The table lists the surface energy and mean nearest-neighbour distance of 10 films that contain nickel, calculated with PW91 in SIESTA 5.4.2.

| crystal | crystal structure | film | surface energy (J/m²) | mean nearest-neighbour distance (Å) |
|---|---|---|---|---|
| Li2NiAuO4(100) | I-4m2 | 6.5 Å | 0.43 | 1.996 |
| NiSi(001) | P2_13 | 4.5 Å | 1.08 | 2.308 |
| NiIrGe2(010) | P2_1/m | 3.6 Å | 1.23 | 2.395 |
| Al3Ni2(0001) | P-3m1 | 9.8 Å | 1.76 | 2.439 |
| Co2NiIr(110) | Pmmm | 4.2 Å | 2.35 | 2.458 |
| NiCu2(001) | I4/mmm | 5.3 Å | 1.87 | 2.486 |
| Ni3Mo(100) | Pmmn | 6.4 Å | 2.44 | 2.492 |
| Ni2CuIr(110) | Pmmm | 8.4 Å | 2.25 | 2.539 |
| ZrNi(001) | Cmcm | 6.1 Å | 2.13 | 2.577 |
| NiW(110) | P4/mmm | 11.3 Å | 2.91 | 2.580 |

NiW(110) has the largest mean nearest-neighbour distance (2.580 Å) and Li2NiAuO4(100) the smallest mean nearest-neighbour distance (1.996 Å). Across the table, a higher surface energy and a larger mean nearest-neighbour distance generally occur together. Co2NiIr(110) runs against this trend: its surface energy is higher than that of ZrNi(001) (2.35 J/m² against 2.13 J/m²), yet its mean nearest-neighbour distance is smaller (2.458 Å against 2.577 Å).